The table holds calculated maximum zone-centre phonon frequency without LO shift and Debye temperature for 15 crystals of space group C2/m. The method was SevenNet-l3i5, and the program was SevenNet. These calculations do not show whether all of these crystals can be made. Some exist only on paper.

| crystal | max. phonon at Γ, no LO shift (cm⁻¹) | elastic Debye temperature (K) |
|---|---|---|
| Ta6Nb | 170.10 | 143.90 |
| Sn5SeS4 | 193.45 | 232.44 |
| Cs4KF5 | 204.96 | 181.46 |
| Pb7Se2S5 | 207.82 | 194.21 |
| Hg4SeS3 | 213.62 | 152.61 |
| Ni5Pt | 276.35 | 360.78 |
| RbSrFe4As4 | 276.74 | 254.35 |
| CrWSi4 | 452.13 | 473.48 |
| Hf2NbVN4 | 569.66 | 480.66 |
| HfTa3O8 | 599.92 | 387.55 |
| La2YAu3O6 | 607.10 | 203.08 |
| Sc4InN5 | 607.13 | 687.91 |
| ZrTi2VN4 | 636.47 | 709.83 |
| ZrHf4O10 | 636.81 | 495.96 |
| Li2Al3CuO6 | 715.75 | 553.97 |

Crystals with a higher maximum zone-centre phonon frequency without LO shift mostly have a higher Debye temperature as well. The trend fails for Hg4SeS3 and Sn5SeS4. Their maximum zone-centre phonon frequency without LO shift values are 213.62 cm⁻¹ and 193.45 cm⁻¹. Their Debye temperature values are 152.61 K and 232.44 K. The Debye temperature of Hg4SeS3 is lower, although its maximum zone-centre phonon frequency without LO shift is higher. Of all the crystals, Li2Al3CuO6 has the highest maximum zone-centre phonon frequency without LO shift. It is 715.75 cm⁻¹. At the other end stands Ta6Nb, with 170.10 cm⁻¹. La2YAu3O6 and Sc4InN5 have nearly the same maximum zone-centre phonon frequency without LO shift, 607.10 cm⁻¹ and 607.13 cm⁻¹. Their Debye temperature differs clearly: 203.08 K against 687.91 K.